### Calculated band gap, formation energy and maximum zone-centre phonon frequency without LO shift for crystals that contain scandium

Below are 11 crystals that contain scandium with their band gap, formation energy and maximum zone-centre phonon frequency without LO shift, each calculated with PBEsol using GPAW.

| crystal | band gap (eV) | formation energy (eV/atom) | max. phonon at Γ, no LO shift (cm⁻¹) |
|---|---|---|---|
| YSc4N5 (I4/m) | 0.00 | −2.00 | 569.2 |
| LiSc2Ir (Heusler) | 0.00 | −0.63 | 404.3 |
| Sc3Zn (Cu3Au type) | 0.00 | −0.11 | 271.4 |
| Sc2CuSn (F-43m) | 0.00 | −0.06 | 199.4 |
| LuScAl2O6 (P-3m1) | 3.80 | −3.29 | 804.7 |
| ScIn2N3 (P3m1) | 0.69 | −0.56 | 617.3 |
| ScTaC2 (R-3m) | 0.00 | −0.76 | 715.5 |
| ScRu (CsCl type) | 0.00 | −0.49 | 220.3 |
| Y2ScAlN4 (P2/m) | 0.17 | −1.61 | 638.6 |
| Cs2ScCuCl6 (P-3m1) | 1.74 | −1.86 | 302.8 |
| Sc2ZnPb (P4/mmm) | 0.00 | −0.38 | 222.8 |

The maximum zone-centre phonon frequency without LO shift ranges from 199.4 cm⁻¹ for Sc2CuSn to 804.7 cm⁻¹ for LuScAl2O6. Where the formation energy is higher, the maximum zone-centre phonon frequency without LO shift is mostly lower.

ScIn2N3 runs against this: its formation energy is higher than that of Cs2ScCuCl6 (−0.56 eV/atom against −1.86 eV/atom), but its maximum zone-centre phonon frequency without LO shift is higher (617.3 cm⁻¹ against 302.8 cm⁻¹). Likewise, ScTaC2 has a higher formation energy than YSc4N5 (−0.76 eV/atom against −2.00 eV/atom), while its maximum zone-centre phonon frequency without LO shift is higher: 715.5 cm⁻¹ against 569.2 cm⁻¹. The maximum zone-centre phonon frequency without LO shift averages 608.4 cm⁻¹ over the 3 crystals that contain nitrogen and 392.7 cm⁻¹ over all others.